# Maximum gap near the Fermi level and defect formation energy of point defects in crystals that contain arsenic

Table 1 gives calculated values of maximum gap near the Fermi level and defect formation energy for 8 point defects in crystals that contain arsenic. The calculations used LDA and were run in Quantum ESPRESSO.

```
crystal      crystal structure                                                      defect  max. gap near the Fermi level (eV)  defect formation energy (eV)
Al4GaAs5                  Imm2        As vacancy (next to 3 Al and 1 Ga), cell of 29 atoms                               0.417                           3.8
InAs               zinc blende                                As vacancy, cell of 31 atoms                               0.292                           2.6
Al3Sb2As                  Imm2                         Sb-on-As antisite, cell of 30 atoms                               0.991                           0.6
AlAs                  wurtzite                         As-on-Al antisite, cell of 36 atoms                               0.691                           3.2
LiAsO3                     R-3                                Li vacancy, cell of 39 atoms                               3.764                           6.0
Al3Ga4As7                   Cm                  As vacancy (site 7 of 7), cell of 27 atoms                               0.282                           3.3
Al3In2As3P2                R3m  As-on-In antisite (next to 3 As and 1 P), cell of 30 atoms                               0.404                           1.6
Ga2AsP                   P-4m2                           Cu interstitial, cell of 33 atoms                               0.629                           2.1
```

The defect formation energy varies without a clear dependence on the maximum gap near the Fermi level. The defect formation energy ranges from 0.6 eV for the Sb-on-As antisite in Al3Sb2As to 6.0 eV for the Li vacancy in LiAsO3. Defects here are uncharged. The pure elements serve as the reservoir for atoms added or removed.